The table below lists the calculated density and volume per atom of 12 crystals that contain barium, obtained with PET-OMAD-S+D3(BJ) in UPET. The mean atomic mass in the table requires no calculation, since it follows from the formula.

| crystal | structure | density (g/cm³) | mean atomic mass (u) | volume per atom (Å³) |
|---|---|---|---|---|
| BaAlSiH | P3m1 | 4.1 | 48.4 | 19.5 |
| BaCl2 | Pnma | 4.2 | 69.4 | 27.2 |
| BaCdCl2F2 | R-3m | 4.3 | 59.8 | 22.9 |
| BaB6 | Pm-3m | 4.5 | 28.9 | 10.7 |
| BaS | rock salt | 4.6 | 84.7 | 30.7 |
| BaAlBO3F2 | P-62c | 4.6 | 32.6 | 11.7 |
| Ba3ReH7 | P6_3/mmc | 5.4 | 55.0 | 16.9 |
| BaSrTi2O6 | I4mm | 5.8 | 41.7 | 11.9 |
| BaSrZr2O6 | P4/mmm | 5.9 | 50.3 | 14.1 |
| BaO | rock salt | 6.3 | 76.7 | 20.3 |
| BaTiO3 | cubic perovskite | 6.3 | 46.6 | 12.3 |
| Ba2ScTaO6 | Fm-3m | 7.3 | 59.7 | 13.5 |

The mean atomic mass and the volume per atom tend to rise together, with a higher mean atomic mass generally accompanied by a larger volume per atom. Still, there are departures from the trend, such as Ba2ScTaO6 and BaAlSiH. Here Ba2ScTaO6 has the higher mean atomic mass, at 59.7 u against 48.4 u, while its volume per atom is smaller, at 13.5 Å³ against 19.5 Å³.